## Crystals that contain platinum: calculated mean nearest-neighbour distance, electronic permittivity and minimum direct gap

This table gives mean nearest-neighbour distance, electronic permittivity and minimum direct gap for 11 crystals that contain platinum. The values are not measured. They were calculated with PBEsol, using VASP. Only the mean atomic mass does not come from the calculations. It is computed from the formula.

| crystal | structure | mean nearest-neighbour distance (Å) | electronic relative permittivity | mean atomic mass (u) | minimum direct gap (eV) |
|---|---|---|---|---|---|
| Na2PtCl6 | Fm-3m | 2.5396 | 3.6 | 50.42 | 1.55 |
| Ag2PtF6 | P-3m1 | 2.0831 | 4.4 | 58.31 | 1.88 |
| Li8PtO6 | R-3 | 1.9154 | 4.0 | 23.11 | 2.18 |
| Rb2PtF6 | P-3m1 | 2.1775 | 2.5 | 53.33 | 2.59 |
| Li2PtCl6 | Fm-3m | 2.5269 | 3.8 | 46.85 | 1.49 |
| CsRbPt3S4 | Fmm2 | 2.6241 | 6.3 | 103.54 | 1.56 |
| Cs2Pd2PtS4 | Fmmm | 2.6323 | 6.4 | 89.11 | 1.38 |
| K2PtCl6 | P4/mnc | 2.5326 | 3.5 | 54.00 | 1.74 |
| Na2PtH6 | Fm-3m | 1.8482 | 3.4 | 27.46 | 4.18 |
| K2PtH4 | I4/mmm | 1.9820 | 3.0 | 39.62 | 2.64 |
| K2PtF6 | P-3m1 | 2.1456 | 2.4 | 43.03 | 2.51 |

Cs2Pd2PtS4 has the highest electronic permittivity, 6.4. K2PtF6 has the lowest, 2.4. When the crystals are compared by minimum direct gap, those with a larger minimum direct gap mostly have a lower electronic permittivity. The tendency does not hold for Ag2PtF6 and Na2PtCl6. For Ag2PtF6, the minimum direct gap is 1.88 eV and the electronic permittivity is 4.4. For Na2PtCl6, they are 1.55 eV and 3.6. So Ag2PtF6 has the larger minimum direct gap but the higher electronic permittivity. If we take the 3 crystals that contain potassium, their average electronic permittivity is 3.0. The remaining crystals average 4.3. Na2PtCl6 and CsRbPt3S4 have nearly the same minimum direct gap (1.55 eV and 1.56 eV), but clearly different electronic permittivities (3.6 and 6.3).